The table covers 12 germanium-doped crystals. Their substitution energy, maximum gap near the Fermi level, distance to the site's neighbours and change in volume per atom were not measured but calculated, using r2SCAN+D3(BJ) as implemented in the unnamed code.

\begin{tabular}{lrrrrrr}
\hline
crystal & crystal structure & defect & substitution energy (eV) & max. gap near the Fermi level (eV) & mean distance to neighbours (Å) & change in volume (\%) \\
\hline
LiNbO3 & R3c & Ge-doped, cell of 40 atoms & 6.768 & 3.514 & 1.9085 & -1.7 \\
GaB5As6 & Cm & Ge-doped, cell of 36 atoms & 0.721 & 0.470 & 2.0798 & -0.3 \\
Al2In2Sb3As & Pm & Ge-doped, cell of 32 atoms & 1.351 & 0.754 & 2.5390 & 0.1 \\
SiC & P6\_3mc & Ge-doped, cell of 48 atoms & 5.247 & 0.515 & 2.1359 & 3.5 \\
CdSiP2 & I-42d & Ge-doped, cell of 32 atoms & 0.508 & 1.567 & 2.3175 & 0.7 \\
NaAlO2 & R-3m & Ge-doped, cell of 64 atoms & 6.748 & 4.521 & 2.0498 & 1.5 \\
KNbO3 & Amm2 & Ge-doped, cell of 40 atoms & 6.884 & 2.227 & 1.9475 & -2.6 \\
AsPO4 & Pnma & Ge-doped, cell of 48 atoms & 4.633 & 4.444 & 1.7458 & 2.0 \\
Sb2S3 & Pnma & Ge-doped, cell of 40 atoms & 0.813 & 0.775 & 2.2982 & -0.2 \\
TiPBr & P3m1 & Ge-doped, cell of 27 atoms & 2.181 & 0.714 & 2.5686 & -0.2 \\
WSe2 & P6\_3/mmc & Ge-doped, cell of 54 atoms & 4.154 & 0.352 & 2.5616 & 1.0 \\
SnS2 & CdI2 type & Ge-doped, cell of 27 atoms & 0.925 & 1.651 & 2.4458 & -1.4 \\
\hline
\end{tabular}

The largest distance to the site's neighbours in the table belonged to Ge-doped TiPBr (2.5686 Å), the smallest to Ge-doped AsPO4 (1.7458 Å). Where the distance to the site's neighbours was larger, the maximum gap near the Fermi level was mostly smaller. Ge-doped SnS2 and Ge-doped GaB5As6 did not fit this. The distance to the site's neighbours of Ge-doped SnS2 was larger (2.4458 Å against 2.0798 Å), but its maximum gap near the Fermi level, 1.651 eV, was larger than the 0.470 eV of Ge-doped GaB5As6. The 4 crystals that contain oxygen had a mean distance to the site's neighbours of 1.9129 Å, the others one of 2.3683 Å. Although Ge-doped GaB5As6 and Ge-doped NaAlO2 were close in distance to the site's neighbours, at 2.0798 Å and 2.0498 Å, their maximum gaps near the Fermi level of 0.470 eV and 4.521 eV were clearly apart.